### Table of calculated lattice parameter a and density for crystals of space group I4/mmm that contain nitrogen

The lattice parameter a and density reported here for 7 crystals of space group I4/mmm that contain nitrogen are calculated values. They were obtained with VASP, using PBE+D3(BJ). Mean atomic masses were obtained from the chemical formulas rather than from the calculations.

\begin{tabular}{lrrr}
\hline
crystal & mean atomic mass (u) & a (Å) & density (g/cm³) \\
\hline
SrN2 & 38.54 & 3.80 & 4.2 \\
CaN2 & 22.70 & 3.56 & 3.0 \\
MgN2 & 17.44 & 3.27 & 3.0 \\
TiN & 30.94 & 2.90 & 4.6 \\
MoN & 54.98 & 2.85 & 8.0 \\
WN & 98.92 & 2.83 & 14.0 \\
CrN & 33.00 & 2.63 & 5.9 \\
\hline
\end{tabular}

The largest lattice parameter a in the table is found for SrN2, at 3.80 Å, and the smallest for CrN, at 2.63 Å. In general, a larger lattice parameter a is accompanied by a lower density. One deviation from the trend is found when SrN2 is compared with MgN2: with a larger lattice parameter a (3.80 Å against 3.27 Å), SrN2 nevertheless has a density that is higher (4.2 g/cm³ against 3.0 g/cm³). Comparable values of the lattice parameter a are obtained for MoN and WN (2.85 Å and 2.83 Å). Their densities, however, are clearly different: 8.0 g/cm³ for MoN and 14.0 g/cm³ for WN. The lattice parameter a varies non-monotonically down the group in the series CrN 2.63 Å, MoN 2.85 Å, WN 2.83 Å.